**Point defects in crystals that contain oxygen, maximum gap near the Fermi level, maximum atomic spin moment and change in volume per atom**

For each of 10 point defects in crystals that contain oxygen, the maximum gap near the Fermi level, maximum atomic spin moment and change in volume per atom were calculated with r2SCAN, using VASP 6.6.1, and are entered in the table.

<table>
<tr><th>crystal</th><th>crystal structure</th><th>defect</th><th>max. gap near the Fermi level (eV)</th><th>max. spin moment of an atom (μB)</th><th>change in volume (%)</th></tr>
<tr><td>ZrHf3O8</td><td>P-4m2</td><td>8.33% Ta</td><td>3.9</td><td>0.719</td><td>-0.07</td></tr>
<tr><td>NbInO4</td><td>P2/c</td><td>Ti-doped, cell of 24 atoms</td><td>3.6</td><td>0.150</td><td>-0.58</td></tr>
<tr><td>TiO2</td><td>P6_222</td><td>16.7% Br</td><td>3.4</td><td>0.447</td><td>13.28</td></tr>
<tr><td>K3NaCr2O8</td><td>P-3m1</td><td>Sr-doped, cell of 28 atoms</td><td>2.7</td><td>0.672</td><td>-2.05</td></tr>
<tr><td>BaTiB2O6</td><td>R-3</td><td>Sb-doped, cell of 40 atoms</td><td>2.4</td><td>0.299</td><td>2.93</td></tr>
<tr><td>Ba4Zr2HfTiO12</td><td>I4mm</td><td>4.17% N</td><td>1.5</td><td>0.526</td><td>0.90</td></tr>
<tr><td>MgMoO4</td><td>P2/c</td><td>Ag-doped, cell of 24 atoms</td><td>1.4</td><td>0.463</td><td>3.42</td></tr>
<tr><td>InCuO2</td><td>R-3m</td><td>Zn-doped, cell of 28 atoms</td><td>0.8</td><td>0.143</td><td>-2.22</td></tr>
<tr><td>LiO</td><td>P6_3/mmc</td><td>P-doped, cell of 32 atoms</td><td>0.8</td><td>0.320</td><td>8.29</td></tr>
<tr><td>NiO</td><td>rock salt</td><td>Br-doped, cell of 32 atoms</td><td>0.3</td><td>1.693</td><td>5.45</td></tr>
</table>

In this table the maximum gap near the Fermi level and the change in volume per atom show no clear relation. Of all entries, ZrHf3O8 with 8.33% Ta shows the largest maximum gap near the Fermi level (3.9 eV) and Br-doped NiO the smallest (0.3 eV).